The table below lists the mean nearest-neighbour distance and surface energy of 9 films with (11-20) faces that contain sulfur, calculated with PET-MAD-S 1.6 in UPET.

| crystal | crystal structure | film | mean nearest-neighbour distance (Å) | surface energy (J/m²) |
|---|---|---|---|---|
| Al2CS(11-20) | R3m | 10.2 Å | 1.98 | 1.12 |
| MgZn4SeS4(11-20) | R3m | 5.8 Å | 2.30 | 0.57 |
| GaCuSeS(11-20) | P3m1 | 5.8 Å | 2.30 | 0.28 |
| Mg4TeSeS2(11-20) | P3m1 | 8.4 Å | 2.46 | 0.43 |
| Hg2SeS(11-20) | P3m1 | 8.5 Å | 2.52 | 0.17 |
| Cd3Hg2Se2S3(11-20) | R3m | 6.4 Å | 2.52 | 0.37 |
| MgPbSeS(11-20) | R3m | 8.1 Å | 2.55 | 0.41 |
| Sn2SeS(11-20) | R-3m | 8.3 Å | 2.67 | 0.12 |
| Pb3SeS2(11-20) | P-3m1 | 8.4 Å | 2.76 | 0.28 |

A larger mean nearest-neighbour distance generally goes together with a lower surface energy in this table. The tendency does not hold for MgPbSeS(11-20) and GaCuSeS(11-20). Although the mean nearest-neighbour distance of MgPbSeS(11-20) is larger (2.55 Å, compared with 2.30 Å), its surface energy of 0.41 J/m² is higher than the 0.28 J/m² of GaCuSeS(11-20).